Point defects in crystals that contain gallium: outward shift of the neighbours and maximum shift of a host atom

Here you will find 10 point defects in crystals that contain gallium, each with its outward shift of the neighbours and maximum shift of a host atom. None of these values are measured. They come from GFN1-xTB calculations run in tblite.

| crystal | crystal structure | defect | mean outward shift of neighbours (Å) | max. shift of a host atom (Å) |
|---|---|---|---|---|
| Ga6SbAs5 | P3m1 | As vacancy (site 5 of 5), cell of 35 atoms | −0.50 | 0.65 |
| Al2GaBAs4 | Pm | Ga vacancy, cell of 31 atoms | −0.34 | 0.47 |
| AlGa6As7 | R3m | As vacancy (site 6 of 7), cell of 41 atoms | −0.32 | 0.71 |
| Ga2InAsP2 | Imm2 | Ga-on-In antisite, cell of 30 atoms | −0.16 | 0.17 |
| GaB5As6 | Pmm2 | B vacancy (site 3 of 3), cell of 23 atoms | −0.15 | 0.19 |
| Al3Ga5As8 | Cm | Ga vacancy (site 4 of 5), cell of 31 atoms | −0.14 | 0.16 |
| Ga5InAs4P2 | Pm | Ga vacancy (site 3 of 5), cell of 23 atoms | −0.11 | 0.18 |
| Al3GaAs2P2 | Cm | Al-on-Ga antisite, cell of 32 atoms | −0.07 | 0.07 |
| Ga2AsP | P-4m2 | P-on-As antisite, cell of 32 atoms | −0.04 | 0.04 |
| Ga4InP5 | Imm2 | In-on-Ga antisite (site 2 of 2), cell of 30 atoms | 0.16 | 0.17 |

The maximum shift of a host atom and the outward shift of the neighbours mostly move in opposite directions: a larger maximum shift of a host atom usually comes with a smaller outward shift of the neighbours. Compare the In-on-Ga antisite in Ga4InP5 with the Al-on-Ga antisite in Al3GaAs2P2. Although the In-on-Ga antisite in Ga4InP5 has the larger maximum shift of a host atom (0.17 Å, against 0.07 Å), its outward shift of the neighbours of 0.16 Å is larger than the −0.07 Å of the Al-on-Ga antisite in Al3GaAs2P2. The As vacancy in AlGa6As7 has the largest maximum shift of a host atom in the table, at 0.71 Å. The smallest maximum shift of a host atom belongs to the P-on-As antisite in Ga2AsP, at 0.04 Å. Averaging the maximum shift of a host atom over the 5 crystals that contain phosphorus gives 0.13 Å. The same average over the other crystals gives 0.44 Å.